**Band gaps for a set of crystals that contain oxygen**

Calculations with r2SCAN in GPAW 26.7.0 were carried out for 10 crystals that contain oxygen. The table gives the resulting band gaps. The crystal structures were relaxed beforehand with PBE. The mean atomic mass is not a product of the calculations. It is fixed by the chemical formula.

| crystal | structure | band gap (eV) | mean atomic mass (u) |
|---|---|---|---|
| Al3GaO6 | R-3 | 5.4 | 24.67 |
| SiO2 | P3_121 | 6.4 | 20.03 |
| SnO2 | I4_1/amd | 1.9 | 50.24 |
| LiTaNbAgO6 | C2 | 2.7 | 48.47 |
| ZrWO5 | I4mm | 1.8 | 50.72 |
| Ba2ZrHfO6 | Fm-3m | 3.9 | 64.04 |
| YVO4 | I4_1/a | 3.1 | 33.97 |
| Si2GeCO8 | P3 | 4.7 | 22.40 |
| BaTiO3 | cubic perovskite | 2.1 | 46.64 |
| BaTiO3 | R3m | 3.0 | 46.64 |

On the whole, the mean atomic mass is lower where the band gap is larger, though the tendency is not strict. The tendency does not hold for Ba2ZrHfO6 and BaTiO3 (cubic perovskite). Although the band gap of Ba2ZrHfO6 is larger (3.9 eV, compared with 2.1 eV), its mean atomic mass of 64.04 u is higher than the 46.64 u of BaTiO3 (cubic perovskite). The band gap ranges from 1.8 eV for ZrWO5 to 6.4 eV for SiO2.